Volume per atom and density of crystals of space group P3m1

Values of volume per atom and density for 17 crystals of space group P3m1. They were calculated in Quantum ESPRESSO with PBE. The mean atomic mass is not a calculated result. It follows from the formula.

| crystal | volume per atom (Å³) | mean atomic mass (u) | density (g/cm³) |
|---|---|---|---|
| VSi5C6 | 10.694 | 21.95 | 3.4 |
| Si2GeC3 | 11.413 | 27.47 | 4.0 |
| B2AsN | 9.932 | 27.64 | 4.6 |
| MgZnO2 | 12.247 | 30.42 | 4.1 |
| AlGa5N6 | 11.601 | 38.30 | 5.5 |
| ZrTi3Nb2N6 | 10.431 | 42.06 | 6.7 |
| AlGa2BAs2N2 | 14.954 | 44.39 | 4.9 |
| TiAl2CoNi2 | 12.437 | 46.36 | 6.2 |
| AlIn2N3 | 14.241 | 49.77 | 5.8 |
| Ga4AsP3 | 21.566 | 55.84 | 4.3 |
| CaLiLaHf3O9 | 14.182 | 57.69 | 6.8 |
| In8P3N5 | 19.444 | 67.59 | 5.8 |
| LaAgSO | 22.458 | 73.71 | 5.4 |
| In3AsN2 | 19.962 | 74.57 | 6.2 |
| Si5Sn7 | 29.360 | 80.95 | 4.6 |
| In3SbPN | 25.563 | 85.20 | 5.5 |
| NiPtRu2 | 13.698 | 113.98 | 13.8 |

The volume per atom follows the mean atomic mass in most cases. A higher mean atomic mass tends to mean a larger volume per atom. Compare NiPtRu2 with Ga4AsP3. NiPtRu2 has the higher mean atomic mass (113.98 u against 55.84 u), but its volume per atom is smaller (13.698 Å³ against 21.566 Å³). The volume per atom of Si5Sn7 is 29.360 Å³, the largest here. The volume per atom of B2AsN is 9.932 Å³, the smallest here. These calculations do not show whether all of these crystals can be made. Some exist only on paper.